Table of work function and density of states near the Fermi level for films that contain copper

The table lists the work function and density of states near the Fermi level of 12 films that contain copper, calculated with LDA in SIESTA 5.4.2. Structural relaxation was done separately, with PBEsol, before these calculations.

| crystal | crystal structure | film | work function (eV) | DOS within 0.2 eV of the Fermi level (states/eV per atom) |
|---|---|---|---|---|
| TiCu(11-20) | WC type | 5.3 Å | 3.15 | 1.28 |
| Hf4CuAg(100) | C2/m | 22.7 Å | 3.56 | 0.94 |
| ZrAlCu2(110) | Heusler | 4.4 Å | 4.27 | 0.76 |
| YCuAuSi2(100) | – | 8 Å, Au at the surface | 4.45 | 0.46 |
| CuAgSn(100) | I4/mmm | 4.1 Å | 4.45 | 0.51 |
| AlCu(11-20) | R-3m | 8.2 Å | 4.45 | 0.48 |
| Al2CuAg(110) | Pmmm | 10.2 Å | 4.48 | 0.36 |
| In2NiCu2Au(11-20) | P3m1 | 8.8 Å | 4.56 | 0.41 |
| Al2CuRh(110) | P4/mmm | 6.3 Å | 4.76 | 0.43 |
| AlNiCu(110) | I4mm | 12.3 Å | 4.89 | 0.44 |
| AlCo2Cu2(110) | Imm2 | 4.1 Å | 4.92 | 0.85 |
| CuAu2(001) | C2/c | 4.6 Å | 5.71 | 0.30 |

The highest density of states near the Fermi level belongs to TiCu(11-20) (1.28 states/eV per atom). The lowest belongs to CuAu2(001) (0.30 states/eV per atom). Crystals with a larger work function mostly have a lower density of states near the Fermi level. AlCo2Cu2(110) does not follow this tendency: its work function is larger than that of YCuAuSi2(100) (4.92 eV compared with 4.45 eV), yet its density of states near the Fermi level is higher (0.85 states/eV per atom compared with 0.46 states/eV per atom). Crystals that contain gold, 3 in this table, reach a mean density of states near the Fermi level of 0.39 states/eV per atom. The remaining crystals have a mean of 0.67 states/eV per atom.